# Data for point defects in crystals that contain tantalum: distance to the site's neighbours and change in volume per atom

This table holds calculated distance to the site's neighbours and change in volume per atom for 9 point defects in crystals that contain tantalum. I ran the calculations in SevenNet at the SevenNet-0 level.

```
crystal      crystal structure                                               defect  mean distance to neighbours (Å)  change in volume (%)
TaCo6W                   P-6m2  8.33% Ni, +0.75% biaxial strain in the (0001) plane                           2.5490                   0.0
Y2TaNbO8                    P1                            N-doped, cell of 24 atoms                           2.2713                   0.3
TaBiO4                     P-1                           Zr-doped, cell of 24 atoms                           2.1292                   0.3
TaCo4Mo                  F-43m                           Nb-doped, cell of 24 atoms                           2.8027                   0.1
TaNbAl2N4O2                 P1                                              12.5% C                           1.9615                   1.9
TiTaV2C4                  P2/c                                               25% Cr                           2.1133                  -0.6
Ta3Ga2                  P4/mbm                                             12.5% Si                           2.6383                  -0.8
Ta2Pb2O7                 Fd-3m                            N-doped, cell of 44 atoms                           2.3116                  -0.4
Ta                         bcc                            Y-doped, cell of 32 atoms                           3.0075                   1.5
```

In this table the largest distance to the site's neighbours belongs to Y-doped Ta, with 3.0075 Å, and the smallest distance to the site's neighbours to TaNbAl2N4O2 with 12.5% C, with 1.9615 Å. The distance to the site's neighbours and the change in volume per atom do not appear to be related in any clear way here.